## Crystals with the rock-salt structure: Poisson's ratio and band gap

The table lists the Poisson's ratio and band gap of 15 crystals with the rock-salt structure, which we calculate with PBEsol in ABINIT.

```
crystal  Poisson's ratio  band gap (eV)
LiI                0.229            4.3
KH                 0.198            3.3
MgS                0.216            2.7
RbH                0.205            2.7
SrS                0.233            2.3
CaS                0.222            2.2
CsH                0.203            2.1
BaS                0.261            2.0
MgSe               0.222            1.8
PbS                0.268            0.2
PbSe               0.263            0.2
VN                 0.285            0.0
ZrN                0.249            0.0
ScSb               0.281            0.0
HfN                0.253            0.0
```

A higher Poisson's ratio largely goes together with a smaller band gap, though not for every pair of crystals. LiI departs from this trend: its Poisson's ratio is higher than that of CsH (0.229 against 0.203), yet its band gap is larger (4.3 eV against 2.1 eV). Along MgS 0.216, CaS 0.222, SrS 0.233, BaS 0.261, one element descends its group and the Poisson's ratio rises with each step.